The following table covers 13 crystals of four elements and gives their transverse speed of sound, shear modulus, Poisson's ratio and volume per atom as calculated with SevenNet-0 in SevenNet 0.13.0.

| crystal | structure | transverse speed of sound (km/s) | shear modulus (GPa) | Poisson's ratio | volume per atom (Å³) |
|---|---|---|---|---|---|
| LiYTi2O6 | Pmn2_1 | 3.65 | 57.07 | 0.30 | 11.13 |
| ScFeSb2O6 | R3m | 2.19 | 24.16 | 0.34 | 14.53 |
| GaInAsN | P3m1 | 2.03 | 23.46 | 0.34 | 19.96 |
| TaW2CN2 | Cm | 2.74 | 114.52 | 0.34 | 10.67 |
| HfTi2Pb3O9 | Cmm2 | 2.16 | 38.97 | 0.27 | 13.79 |
| TiPtSiGe | Pm | 1.91 | 31.78 | 0.39 | 16.39 |
| Ga4Ge2SeS | I-4 | 1.51 | 10.73 | 0.38 | 23.67 |
| Bi4IBr3O4 | Pm | 1.10 | 8.78 | 0.30 | 24.05 |
| Na4Ta3NbO12 | Im-3m | 4.07 | 99.71 | 0.28 | 12.69 |
| ZnCd2Co6Si3 | Cmmm | 2.69 | 57.98 | 0.36 | 12.54 |
| Mg2SiSnN4 | Pc | 4.19 | 72.89 | 0.28 | 12.56 |
| Y3ScGa2N6 | C2/m | 2.83 | 46.66 | 0.38 | 12.70 |
| AlIn2SbAs2 | Imm2 | 1.88 | 17.42 | 0.33 | 29.63 |

In general, where the volume per atom is larger, the shear modulus is lower. The trend fails for Na4Ta3NbO12 against LiYTi2O6: Na4Ta3NbO12 leads in volume per atom (12.69 Å³ against 11.13 Å³), but its shear modulus is higher (99.71 GPa against 57.07 GPa).